We ran PBEsol calculations in the unnamed code for 7 crystals of space group P6_3/mmc that contain arsenic. The table shows the resulting lattice parameter a, maximum zone-centre phonon frequency without LO shift and minimum optical phonon frequency. Note on the mass column: these values come from the formulas, not from the calculations.

```
crystal      a (Å)  max. phonon at Γ, no LO shift (cm⁻¹)  mean atomic mass (u)  min. optical phonon at Γ (cm⁻¹)
Na3As       5.0403                                   211                 35.97                            60.00
LiGaAs      4.5807                                   370                 50.53                            64.19
MoAs        3.3092                                   314                 85.44                           102.94
Ba2Mn2As2O  4.4268                                   394                 78.63                            41.78
CaCuAs      4.1286                                   244                 59.52                            83.07
CeNiAs      4.0386                                   273                 91.25                            34.35
Nb2AsC      3.3017                                   627                 68.19                           114.90
```

- The largest lattice parameter a in the table belongs to Na3As, at 5.0403 Å. The smallest belongs to Nb2AsC, at 3.3017 Å.
- Where the lattice parameter a is larger, the mean atomic mass is usually lower.
- Compare CeNiAs (lattice parameter a 4.0386 Å, mean atomic mass 91.25 u) with Nb2AsC (lattice parameter a 3.3017 Å, mean atomic mass 68.19 u). Here the crystal with the larger lattice parameter a has the higher mean atomic mass.